The table lists the volume per atom and maximum zone-centre phonon frequency without LO shift of 18 crystals that contain bismuth, all calculated with rVV10 in the unnamed code.

| crystal | structure | volume per atom (Å³) | max. phonon at Γ, no LO shift (cm⁻¹) |
|---|---|---|---|
| BiTeI | P3m1 | 39.121 | 142.83 |
| Sr2Bi2Te5 | P-3m1 | 38.199 | 131.15 |
| Bi2Te3 | R-3m | 36.170 | 132.85 |
| GeBiTe3 | P-31m | 34.902 | 262.64 |
| In2Bi2Sb2Te9 | C2/m | 34.252 | 144.98 |
| BiTeCl | P6_3mc | 33.602 | 186.05 |
| GeBiSb3Te7 | P3m1 | 33.521 | 156.46 |
| GeBiSbTe4 | R-3m | 33.230 | 156.38 |
| Bi3As | Cm | 33.182 | 144.70 |
| Ge2Bi2Te5 | P-3m1 | 33.093 | 169.33 |
| Bi5AsTe3Se3 | P3m1 | 32.274 | 171.42 |
| GeSnBi4Se8 | C2/m | 28.912 | 169.00 |
| BiTeF | P6_3mc | 27.827 | 202.11 |
| GeBiSbSe4 | R3m | 27.806 | 194.04 |
| GeSnBi4S8 | C2/m | 25.880 | 251.39 |
| GeBi3SbS7 | P3m1 | 25.502 | 259.07 |
| GeBiSbS4 | R3m | 24.639 | 270.17 |
| Sr2NbBiO6 | Pmm2 | 17.136 | 727.19 |

- Taken over the whole table, a smaller volume per atom is mostly found together with a higher maximum zone-centre phonon frequency without LO shift.
- Compare GeBiTe3 and GeSnBi4Se8. Although the maximum zone-centre phonon frequency without LO shift of GeBiTe3 is higher (262.64 cm⁻¹ against 169.00 cm⁻¹), its volume per atom (34.902 Å³) is larger than the 28.912 Å³ of GeSnBi4Se8.
- The largest volume per atom in the table belongs to BiTeI (39.121 Å³), the smallest to Sr2NbBiO6 (17.136 Å³).